## Effective electron mass and mean nearest-neighbour distance across crystals that contain strontium

For 16 crystals that contain strontium, the effective electron mass and mean nearest-neighbour distance were computed at the r2SCAN level with VASP 6.6.1. The table gives the results. The mean atomic mass column is computed from the chemical formula alone.

| crystal | mean atomic mass (u) | electron mass (mₑ) | mean nearest-neighbour distance (Å) |
|---|---|---|---|
| SrHfSe3 (P4mm) | 100.60 | 0.25 | 2.6822 |
| Sr4IBr7 (Cm) | 86.39 | 0.36 | 3.0706 |
| SrAu2O4 (I4_1/a) | 77.94 | 2.14 | 2.0977 |
| BaSrZnP2 (Cmc2_1) | 70.46 | 0.35 | 2.7444 |
| Ba3SrHf2O8 (Amm2) | 70.33 | 0.55 | 2.2257 |
| Ba2SrSn4PbO12 (I4/mmm) | 61.82 | 0.23 | 2.2154 |
| BaSr2Sn3O9 (P-3m1) | 54.18 | 0.22 | 2.2040 |
| Sr2ZnWO6 (Fm-3m) | 52.05 | 1.68 | 2.1125 |
| SrCaSn2O6 (Imm2) | 46.11 | 0.36 | 2.1278 |
| Sr2ZnMoO6 (I4/m) | 43.26 | 1.76 | 2.0681 |
| BaSrTi2O6 (R3m) | 41.67 | 0.82 | 2.0744 |
| SrCa2N2 (P-3m1) | 39.16 | 0.28 | 2.4874 |
| SrGaBO4 (Pnma) | 33.16 | 0.44 | 1.6701 |
| SrZrAl2O6 (P4/mmm) | 32.88 | 0.65 | 1.9791 |
| SrCaTi2O6 (P4/mmm) | 31.94 | 0.60 | 2.0958 |
| K2SrNiN6O12 (Fm-3) | 22.75 | 4.10 | 1.5202 |

Of all entries, K2SrNiN6O12 has the largest effective electron mass, 4.10 mₑ, and BaSr2Sn3O9 the smallest, 0.22 mₑ. The table shows a tendency for the mean nearest-neighbour distance to drop as the effective electron mass rises. Sr4IBr7 and BaSr2Sn3O9 go against this tendency. Sr4IBr7 has the larger effective electron mass (0.36 mₑ against 0.22 mₑ), yet its mean nearest-neighbour distance, 3.0706 Å, is larger than that of BaSr2Sn3O9, 2.2040 Å.